Table of distance to the site's neighbours and change in volume per atom for point defects in crystals that contain titanium

The table below lists 15 point defects in crystals that contain titanium with their distance to the site's neighbours and change in volume per atom, all calculated with PET-OMat-S in UPET.

```
crystal     crystal structure                                                              defect  mean distance to neighbours (Å)  change in volume (%)
Sn2TiO4              P4_2/mbc                                          Ga-doped, cell of 28 atoms                           2.0345                -1.365
Hf2Ti3C2N3                R3m                                           W-doped, cell of 40 atoms                           2.2176                -0.807
TiSi                     Cmmm  V-doped, +1.2% biaxial strain in the (100) plane, cell of 32 atoms                           2.7100                -0.637
Ba2HfTiO6               Fm-3m                                                             12.5% K                           2.9305                -0.487
TiNb7N8                  Pmm2                                                            7.14% Ta                           2.2081                -0.108
Li2TiCoO4                C2/m                                                            12.5% Ni                           2.1204                 0.101
Ti2O                CdI2 type                                                               25% N                           2.1029                 0.290
Hf4Ti4Si5                Cmmm                                          Ga-doped, cell of 26 atoms                           2.7157                 0.307
TiCrN2                 P4/mmm                                           C-doped, cell of 32 atoms                           2.0744                 0.385
Ti2O3                    R-3c                                                             4.17% F                           2.2034                 0.660
NaTi2BiO6                  R3                                                            12.5% Nb                           2.0275                 1.145
Ti3Pd5                 P4/mmm                                          Zr-doped, cell of 32 atoms                           2.9878                 1.168
TiMoN2                  P-3m1                                          Hf-doped, cell of 36 atoms                           2.1820                 1.374
Ti2Si3Ge                   C2                                          Zr-doped, cell of 36 atoms                           2.7810                 1.542
HfTi3O8                  P2/m                                          Ta-doped, cell of 24 atoms                           2.0056                 1.829
```

The change in volume per atom does not follow the distance to the site's neighbours in any obvious way here.